Calculated with PBEsol in GPAW, the maximum gap near the Fermi level and distance to the site's neighbours of 9 germanium-doped crystals are listed here.

| crystal | crystal structure | defect | max. gap near the Fermi level (eV) | mean distance to neighbours (Å) |
|---|---|---|---|---|
| Os2Si3 | Pbcn | Ge-doped, cell of 40 atoms | 0.84 | 2.663 |
| P | – | Ge-doped, sheet, cell of 32 atoms | 0.89 | 2.335 |
| AlInAs2 | R3m | Ge-doped, cell of 32 atoms | 0.43 | 2.498 |
| Al2Ga5As7 | R3m | Ge-doped, cell of 42 atoms | 0.27 | 2.498 |
| Li7VAs4 | C2/c | Ge-doped, cell of 24 atoms | 0.57 | 2.644 |
| Al2GaAs3 | P3m1 | Ge-doped, cell of 24 atoms | 0.86 | 2.458 |
| Pb6SeS5 | P2/m | Ge-doped, cell of 24 atoms | 0.21 | 2.839 |
| AsI3 | – | Ge-doped, sheet, cell of 32 atoms | 1.72 | 2.850 |
| AlAs | I-4m2 | Ge-doped, −1% biaxial strain in the (001) plane, cell of 54 atoms | 1.02 | 2.447 |

Ge-doped AsI3 has the largest distance to the site's neighbours in the table, 2.850 Å. The smallest belongs to Ge-doped P, with 2.335 Å. In these data, maximum gap near the Fermi level does not follow distance to the site's neighbours in any clear way.